Calculated linear thermal expansion coefficient at 300 K, heat capacity at 300 K, effective hole mass and effective electron mass of crystals with the zinc-blende structure

Here we collect calculated values of the linear thermal expansion coefficient at 300 K, heat capacity at 300 K, effective hole mass and effective electron mass for 11 crystals with the zinc-blende structure. Every value comes from PBE calculations run in VASP.

\begin{tabular}{lrrrr}
\hline
crystal & linear thermal expansion at 300 K (×10⁻⁶/K) & isobaric heat capacity at 300 K (J/(K·mol of atoms)) & hole mass (mₑ) & electron mass (mₑ) \\
\hline
BN & 1.8 & 8.3 & 0.52 & 0.39 \\
SiC & 2.5 & 13.8 & 0.49 & 0.29 \\
BP & 3.1 & 14.8 & 0.28 & 0.31 \\
AlN & 3.3 & 15.5 & 0.65 & 0.38 \\
AlP & 3.6 & 20.8 & 0.35 & 0.33 \\
BAs & 4.3 & 17.4 & 0.23 & 0.30 \\
ZnO & 4.6 & 20.5 & 0.34 & 0.12 \\
InP & 5.7 & 22.8 & 0.09 & 0.04 \\
CdS & 5.7 & 23.4 & 0.29 & 0.12 \\
ZnS & 7.9 & 22.8 & 0.36 & 0.17 \\
ZnTe & 10.0 & 24.4 & 0.18 & 0.08 \\
\hline
\end{tabular}

For the linear thermal expansion coefficient at 300 K, the extremes are ZnTe (10.0 ×10⁻⁶/K) and BN (1.8 ×10⁻⁶/K), the former being the largest and the latter the smallest. As a general trend, a crystal with a larger linear thermal expansion coefficient at 300 K tends to have a higher heat capacity at 300 K too. The trend does not hold for ZnS and CdS. Although the linear thermal expansion coefficient at 300 K of ZnS is larger (7.9 ×10⁻⁶/K against 5.7 ×10⁻⁶/K), its heat capacity at 300 K of 22.8 J/(K·mol of atoms) is lower than the 23.4 J/(K·mol of atoms) of CdS. If we separate out the 3 crystals that contain zinc, their mean linear thermal expansion coefficient at 300 K comes to 7.5 ×10⁻⁶/K, compared with 3.8 ×10⁻⁶/K for the rest.